# The distance to the site's neighbours and change in volume per atom of point defects in crystals that contain carbon

The table lists the distance to the site's neighbours and change in volume per atom of 9 point defects in crystals that contain carbon. All values were calculated with PET-OMat-S in UPET 0.3.1.

| crystal | crystal structure | defect | mean distance to neighbours (Å) | change in volume (%) |
|---|---|---|---|---|
| In2CS | R3m | 7.14% Hg | 2.3143 | 0.49 |
| Ta3AlC2 | P6_3/mmc | 25% Zn | 3.0061 | 0.07 |
| ZrHfC2 | P4/mmm | 12.5% O | 2.3677 | −0.82 |
| HfAl2W3C2 | P3m1 | Fe-doped, cell of 32 atoms | 2.9329 | −0.43 |
| Ge7C | P3m1 | 14.3% Bi | 2.7895 | 12.30 |
| Zr5Ga2C3 | R-3m | Al-doped, cell of 30 atoms | 3.1813 | 0.35 |
| Zr3HfC3N | R3m | Na-doped, cell of 32 atoms | 2.4222 | 0.50 |
| SiGe2C | R3m | 12.5% Ga | 2.2793 | 0.91 |
| Hf2TaWC3 | R3m | Nb-doped, cell of 28 atoms | 2.2565 | 0.15 |

A clear link between distance to the site's neighbours and change in volume per atom is not seen here.